Below are 9 crystals that contain oxygen. Their density and volume per atom were calculated with PET-OMat-S. The program was UPET 0.3.1. Unlike the other values, the mean atomic mass is fixed by the formula.

```
crystal               structure  density (g/cm³)  volume per atom (Å³)  mean atomic mass (u)
NaZnO4                     P2/m             3.71                11.355                  25.4
CaTiO3         cubic perovskite             3.84                11.756                  27.2
Al2NiO4                  spinel             4.30                 9.735                  25.2
Sc3GaO6                      R3             4.34                11.492                  30.1
Fe2PbAs2H2O10              C2/m             5.10                12.077                  37.1
LiInO2                     R-3m             5.67                11.249                  38.4
Sr3ZrHfTiO9                Amm2             5.86                13.687                  48.3
NdTaO4                     P2/c             7.97                13.521                  64.9
TaBiO4                    P-4m2             9.90                12.688                  75.7
```

The largest volume per atom in the table belongs to Sr3ZrHfTiO9, at 13.687 Å³. The smallest belongs to Al2NiO4, at 9.735 Å³. As a rule, a higher mean atomic mass goes with a larger volume per atom in this table. Not every pair follows the trend. For LiInO2, the mean atomic mass is 38.4 u and the volume per atom is 11.249 Å³. For CaTiO3, they are 27.2 u and 11.756 Å³. So LiInO2 has the higher mean atomic mass but the smaller volume per atom.